What follows is a table of mean nearest-neighbour distance and density for 18 crystals of three elements, computed with PBEsol in CP2K. Mean atomic mass in the table comes from the formula, not from the calculations.

| crystal | structure | mean nearest-neighbour distance (Å) | mean atomic mass (u) | density (g/cm³) |
|---|---|---|---|---|
| RbMgF3 | cubic perovskite | 2.22 | 33 | 4.03 |
| TiSiS4 | I4_1/amd | 2.18 | 34 | 3.00 |
| Ti3AlC | Pm-3m | 2.25 | 37 | 4.25 |
| CsClO4 | P4_2/nmc | 1.79 | 39 | 3.16 |
| MgZr4O8 | R-3m | 2.14 | 40 | 4.77 |
| SrZrO3 | I4/mcm | 2.20 | 45 | 5.40 |
| SrZrO3 | cubic perovskite | 2.25 | 45 | 5.28 |
| NbSbO4 | Cmmm | 2.04 | 46 | 5.62 |
| TaNb3O8 | Pmmm | 2.01 | 49 | 6.95 |
| BiPO4 | Cmmm | 1.83 | 51 | 7.04 |
| SrGaSi | Pmna | 2.68 | 62 | 4.40 |
| Co2Pt3Si10 | I4/mmm | 2.38 | 66 | 7.49 |
| HfSnS4 | I-4m2 | 2.52 | 71 | 4.57 |
| Al2CuIr | P4/mmm | 2.59 | 77 | 9.63 |
| Ta3WS8 | Cmmm | 2.39 | 82 | 7.08 |
| CaZrTe3 | Pnma | 2.93 | 103 | 5.60 |
| Y2Pd2Pb | P4/mbm | 2.87 | 120 | 8.97 |
| ZrTiRe4 | P6_3mc | 2.70 | 147 | 14.85 |

The highest density in the table belongs to ZrTiRe4 at 14.85 g/cm³, and the lowest to TiSiS4 at 3.00 g/cm³. By and large, the mean atomic mass is higher for crystals whose density is higher. NbSbO4 goes against this: its density is higher than that of HfSnS4 (5.62 g/cm³ against 4.57 g/cm³), yet its mean atomic mass is lower, 46 u against 71 u. It may look odd that HfSnS4 is less dense than NbSbO4 when its atoms are heavier. The explanation is the room they take up, 25.7 Å³ per atom against 13.7 Å³, and density is the mass divided by exactly that volume. Take NbSbO4 and CaZrTe3: almost equal in density, at 5.62 g/cm³ and 5.60 g/cm³, but clearly apart in mean atomic mass, at 46 u and 103 u.